This table gives volume per atom, maximum zone-centre phonon frequency without LO shift and minimum direct gap for 12 crystals that contain zinc. The values are not measured. They were calculated with PBEsol, using the unnamed plane-wave code.

```json
[
  {"crystal": "ZnO (P6_3mc)", "volume per atom (Å³)": 11.8, "max. phonon at Γ, no LO shift (cm⁻¹)": 541.1, "minimum direct gap (eV)": 0.63},
  {"crystal": "Zn2GaAgSe4 (I-42m)", "volume per atom (Å³)": 23.3, "max. phonon at Γ, no LO shift (cm⁻¹)": 247.3, "minimum direct gap (eV)": 0.69},
  {"crystal": "Zn2HgS3 (I2_12_12_1)", "volume per atom (Å³)": 18.9, "max. phonon at Γ, no LO shift (cm⁻¹)": 335.2, "minimum direct gap (eV)": 0.69},
  {"crystal": "ZnCdSe2 (Pmn2_1)", "volume per atom (Å³)": 25.1, "max. phonon at Γ, no LO shift (cm⁻¹)": 213.1, "minimum direct gap (eV)": 0.75},
  {"crystal": "HfZnCu2S4 (I-42m)", "volume per atom (Å³)": 19.2, "max. phonon at Γ, no LO shift (cm⁻¹)": 367.9, "minimum direct gap (eV)": 1.23},
  {"crystal": "ZnTe (zinc blende)", "volume per atom (Å³)": 27.9, "max. phonon at Γ, no LO shift (cm⁻¹)": 181.1, "minimum direct gap (eV)": 1.24},
  {"crystal": "MgZn3O4 (Cm)", "volume per atom (Å³)": 11.8, "max. phonon at Γ, no LO shift (cm⁻¹)": 543.6, "minimum direct gap (eV)": 1.25},
  {"crystal": "Y2ZnNiO6 (R-3)", "volume per atom (Å³)": 10.6, "max. phonon at Γ, no LO shift (cm⁻¹)": 649.8, "minimum direct gap (eV)": 1.29},
  {"crystal": "ZnAlGaO4 (R3m)", "volume per atom (Å³)": 10.3, "max. phonon at Γ, no LO shift (cm⁻¹)": 731.4, "minimum direct gap (eV)": 1.90},
  {"crystal": "ZnAl2Se4 (I-42m)", "volume per atom (Å³)": 23.4, "max. phonon at Γ, no LO shift (cm⁻¹)": 403.3, "minimum direct gap (eV)": 2.02},
  {"crystal": "ZnBeSe2 (Pmc2_1)", "volume per atom (Å³)": 19.5, "max. phonon at Γ, no LO shift (cm⁻¹)": 524.3, "minimum direct gap (eV)": 2.33},
  {"crystal": "Mg4ZnO5 (C2/m)", "volume per atom (Å³)": 9.4, "max. phonon at Γ, no LO shift (cm⁻¹)": 574.0, "minimum direct gap (eV)": 3.86}
]
```

The volume per atom and the maximum zone-centre phonon frequency without LO shift tend to move in opposite directions: a larger volume per atom usually goes with a lower maximum zone-centre phonon frequency without LO shift. The tendency does not hold for ZnAl2Se4 and Zn2HgS3. For ZnAl2Se4, the volume per atom is 23.4 Å³ and the maximum zone-centre phonon frequency without LO shift is 403.3 cm⁻¹. For Zn2HgS3, they are 18.9 Å³ and 335.2 cm⁻¹. So ZnAl2Se4 has the larger volume per atom but the higher maximum zone-centre phonon frequency without LO shift.